## Computed band gap and refractive index for a set of crystals of space group P3m1

Each row gives the band gap and refractive index of one of 9 crystals of space group P3m1, as calculated with PBEsol in ABINIT 10.8.3. Some of these crystals exist only on paper. Calculations of this kind cannot tell which ones can be made.

| crystal | band gap (eV) | long-wavelength refractive index |
|---|---|---|
| YScGaN3 | 0.72 | 3.128 |
| YScInN3 | 1.12 | 3.064 |
| ScAlInN3 | 1.62 | 2.863 |
| ScAlGaN3 | 1.30 | 2.825 |
| YScN2 | 1.25 | 2.675 |
| YAlN2 | 1.76 | 2.495 |
| MgZnSe2 | 1.57 | 2.452 |
| GaBN2 | 3.32 | 2.340 |
| LaLuO3 | 4.04 | 2.183 |

Refractive index ranges from 2.183 for LaLuO3 to 3.128 for YScGaN3. Band gap and refractive index tend to move in opposite directions in this table. Compare ScAlInN3 with YScN2: band gap 1.62 eV against 1.25 eV, refractive index 2.863 against 2.675. The band gap of ScAlInN3 is larger, yet its refractive index is higher.